**Crystals of two elements: effective hole mass, Young's modulus and volume per atom**

The values of effective hole mass, Young's modulus and volume per atom in the table come from PBEsol calculations in VASP on 10 crystals of two elements.

```
crystal  structure  hole mass (mₑ)  Young's modulus (GPa)  volume per atom (Å³)
In2Te5        I4/m             0.3                     36                  33.2
SrH2          Pnma             2.4                     64                  14.3
CdP2        I4_122             0.7                     71                  21.7
ZnTe        P6_222             0.1                     74                  25.1
HfS2         Fd-3m             0.4                     77                  22.0
MgF2        rutile             2.9                    132                  10.9
SiGe2         Imm2             0.1                    133                  21.7
SnC         P6_3mc             0.2                    219                  15.9
ZrO2      fluorite             0.7                    289                  10.8
Si3C5        P-43m             0.5                    508                   9.1
```

The Young's modulus reaches its maximum for Si3C5 (508 GPa) and its minimum for In2Te5 (36 GPa). Crystals with a higher Young's modulus mostly have a smaller volume per atom. An exception is HfS2, whose Young's modulus of 77 GPa is higher than that of SrH2 (64 GPa), while its volume per atom, 22.0 Å³, is larger than that of SrH2, 14.3 Å³. Compare MgF2 and SiGe2: the Young's modulus is almost equal (132 GPa, 133 GPa), whereas the volume per atom differs clearly (10.9 Å³, 21.7 Å³).